The table below lists the calculated lattice parameter a, density and band gap of 8 crystals of space group F-43m that contain oxygen, obtained with r2SCAN in VASP.

| crystal | a (Å) | density (g/cm³) | band gap (eV) |
|---|---|---|---|
| Be4TeO7 | 7.582 | 4.200 | 2.4 |
| SnSiO4 | 8.098 | 2.636 | 3.8 |
| Li6PClO5 | 8.194 | 2.271 | 6.4 |
| LaTiAlSnO6 | 7.698 | 6.238 | 2.2 |
| ZnCdRh4O8 | 8.684 | 7.277 | 1.2 |
| LaTiAlGeO6 | 7.627 | 5.724 | 2.9 |
| NaCaHfNbO6 | 8.022 | 5.539 | 3.0 |
| LaTiAlPbO6 | 7.723 | 7.455 | 2.9 |

Looking down the table, the crystals with a higher density mostly show a smaller band gap. Still, there are departures from the trend, such as LaTiAlPbO6 and LaTiAlSnO6. Here LaTiAlPbO6 has the higher density, at 7.455 g/cm³ against 6.238 g/cm³, while its band gap is larger, at 2.9 eV against 2.2 eV. The 3 crystals that contain aluminium have a mean density of 6.472 g/cm³, compared with 4.385 g/cm³ for the rest.